Table of density of states near the Fermi level and formation energy for crystals of space group R-3m that contain rhodium

GPAW calculations with PBE gave the density of states near the Fermi level and formation energy of the 16 crystals of space group R-3m that contain rhodium in the table.

| crystal | DOS within 0.2 eV of the Fermi level (states/eV per atom) | formation energy (eV/atom) |
|---|---|---|
| Li2ScNbRh4 | 0.494 | -0.5447 |
| Li2Ga4PtRh | 0.333 | -0.5846 |
| Al4CoRh | 0.502 | -0.4801 |
| Al2Cu3Rh3 | 0.733 | -0.2695 |
| Al2Cu5Rh | 0.312 | -0.2276 |
| CoRh | 1.485 | 0.0740 |
| In2Cu3Rh3 | 0.723 | -0.0302 |
| Y4MgScRh2 | 0.913 | -0.3025 |
| CuRh | 1.419 | 0.0670 |
| Li2ScTaRh4 | 0.460 | -0.5877 |
| Li2ScVRh4 | 0.608 | -0.4916 |
| Li2ScTiRh4 | 0.464 | -0.6116 |
| Ni2Cu3Rh3 | 1.407 | 0.1957 |
| Al4NiRhMo2 | 1.150 | -0.2904 |
| RhRu | 1.076 | 0.0536 |
| Cu3Rh3Sn2 | 0.643 | -0.0790 |

CoRh has the highest density of states near the Fermi level in the table (1.485 states/eV per atom), and Al2Cu5Rh has the lowest density of states near the Fermi level (0.312 states/eV per atom). A higher formation energy generally goes with a higher density of states near the Fermi level here, though not in every case. An exception: Al2Cu5Rh has a higher formation energy than Li2ScVRh4 (-0.2276 eV/atom against -0.4916 eV/atom), yet its density of states near the Fermi level is lower (0.312 states/eV per atom against 0.608 states/eV per atom). The 5 crystals that contain lithium have a mean density of states near the Fermi level of 0.472 states/eV per atom, the others one of 0.942 states/eV per atom. The series Li2ScVRh4 0.608 states/eV per atom, Li2ScNbRh4 0.494 states/eV per atom, Li2ScTaRh4 0.460 states/eV per atom shows the density of states near the Fermi level decreasing steadily as the changing element moves down its group.